I run r2SCAN calculations in the unnamed code for 8 crystals of space group Pm that contain nitrogen, and the table shows the resulting volume per atom and minimum direct gap.

```
crystal	volume per atom (Å³)	minimum direct gap (eV)
AlGaIn2N4	13.05	1.29
Al5In3N8	12.21	2.06
Si4GeSnN8	11.65	3.43
TiSi2Ge3N8	11.92	2.67
GaIn3N4	14.46	0.34
ZrSi2Ge3N8	12.43	2.82
HfSi2Ge3N8	12.37	2.96
Ta3Al3N8	13.27	2.28
```

As a rule, though not a strict one, a crystal with a larger volume per atom has a smaller minimum direct gap. ZrSi2Ge3N8 and Al5In3N8 go against this: ZrSi2Ge3N8 has the larger volume per atom (12.43 Å³ against 12.21 Å³), yet its minimum direct gap is larger, 2.82 eV against 2.06 eV. GaIn3N4 has the smallest minimum direct gap, 0.34 eV, and Si4GeSnN8 the largest, 3.43 eV.